# Calculated maximum gap near the Fermi level, change in volume per atom, distance to the site's neighbours and substitution energy of point defects in crystals that contain oxygen

For this report I calculated the maximum gap near the Fermi level, change in volume per atom, distance to the site's neighbours and substitution energy of 20 point defects in crystals that contain oxygen, using PBEsol in the unnamed plane-wave code, and the results are gathered in the table below.

```
crystal	crystal structure	defect	max. gap near the Fermi level (eV)	change in volume (%)	mean distance to neighbours (Å)	substitution energy (eV)
TiO2	I4_1/amd	K-doped, cell of 30 atoms	1.808	10.61	2.56	11.552
NbAlO4	Pbcn	Hg-doped, cell of 48 atoms	2.133	2.84	2.19	9.288
BaTiO3	P4mm	Ge-doped, cell of 30 atoms	1.407	10.64	2.39	9.121
AlGaO3	R3c	Pb-doped, cell of 40 atoms	1.989	4.96	2.24	8.070
AlAsN2O	Cc	Hg-doped, cell of 30 atoms	2.361	2.42	2.19	7.373
NaTi2BiO6	R3	In-doped, cell of 40 atoms	2.375	2.62	2.09	6.594
K2TaSbO6	Fm-3m	N-doped, cell of 40 atoms	1.894	0.62	2.00	5.093
GeO2	P4_2/mnm	Cl-doped, cell of 24 atoms	0.725	8.51	2.28	4.870
LiO	P6_3/mmc	K-doped, cell of 32 atoms	1.986	11.08	2.29	3.737
ZnSi2SnO7	C2	Ge-doped, cell of 33 atoms	2.910	1.41	1.76	3.456
YGaO3	Pnma	Zn-doped, cell of 40 atoms	3.709	0.43	2.04	2.990
GaBO3	R-3c	Be-doped, cell of 40 atoms	3.955	0.74	1.52	2.596
SrMoO4	I4_1/a	Ti-doped, cell of 24 atoms	3.289	-0.08	1.82	2.458
CaFeP2O7	P-1	Ge-doped, cell of 44 atoms	0.583	1.47	1.75	2.294
KNbO3	Amm2	W-doped, cell of 30 atoms	1.539	-2.11	1.94	1.750
Ca2Sn3O8	C2/m	Ga-doped, cell of 26 atoms	2.631	-1.91	2.01	1.703
LiLa2FeO6	R-3	Sc-doped, cell of 40 atoms	0.709	-0.10	2.45	1.327
AlAgO2	P6_3/mmc	Cu-doped, cell of 32 atoms	1.390	-1.22	1.94	-0.194
Sr2Ca2BiSbO	I4mm	As-doped, cell of 35 atoms	0.726	-1.50	3.26	-0.494
MgZnO2	R-3m	Al-doped, cell of 32 atoms	2.144	0.84	1.98	-1.603
```

- The substitution energy is highest for K-doped TiO2, at 11.552 eV, and lowest for Al-doped MgZnO2, at -1.603 eV.
- On the whole, crystals with a larger change in volume per atom also have a higher substitution energy, although the pattern is not perfect.
- K-doped LiO goes against this. Its change in volume per atom is larger than that of Hg-doped NbAlO4 (11.08 % against 2.84 %), yet its substitution energy is lower (3.737 eV against 9.288 eV).
- If the table is split into the 3 crystals that contain titanium and the remainder, the mean substitution energy is 9.089 eV for the first group and 3.218 eV for the second.

The defect energies are for neutral defects, with atoms exchanged with the pure elements.